# Table of change in volume per atom and distance to the site's neighbours for point defects in crystals that contain selenium

MACE 0.3.16 was used with MACE-MPA-0 for all entries. The table holds change in volume per atom and distance to the site's neighbours. It covers 12 point defects in crystals that contain selenium.

```
crystal	crystal structure	defect	change in volume (%)	mean distance to neighbours (Å)
TlNi2Se2	I4/mmm	Br-doped, cell of 25 atoms	7.165	3.1990
Sn4Se3S5	R3m	12.5% Sb	0.142	2.6614
CdHgTeSe	Pmm2	12.5% Br	0.972	3.1139
InCuSe2	I-42d	Sb-doped, cell of 32 atoms	1.291	2.6551
Zn2Cd2SeS3	R3m	Au-doped, cell of 48 atoms	-0.586	2.5137
Ba3SeS2	P-6m2	8.33% La	-1.942	3.0631
Cd3Hg3Te4Se2	Cm	Al-doped, cell of 24 atoms	-0.714	2.6951
MgSeO4	Cmcm	Nb-doped, cell of 36 atoms	2.024	1.8620
Bi2SeO2	I4/mmm	As-doped, cell of 45 atoms	-0.325	1.9918
Zn3TeSeS	Imm2	In-doped, cell of 30 atoms	1.887	2.5990
Ti3Se4	P6_3/m	Cl-doped, cell of 28 atoms	-0.528	2.6165
Ti2SeS	Imm2	25% Te	3.335	2.6696
```

Br-doped TlNi2Se2 has the largest distance to the site's neighbours in the table, at 3.1990 Å. Nb-doped MgSeO4 has the smallest, at 1.8620 Å. There is no clear trend between the change in volume per atom and the distance to the site's neighbours. High and low values are mixed.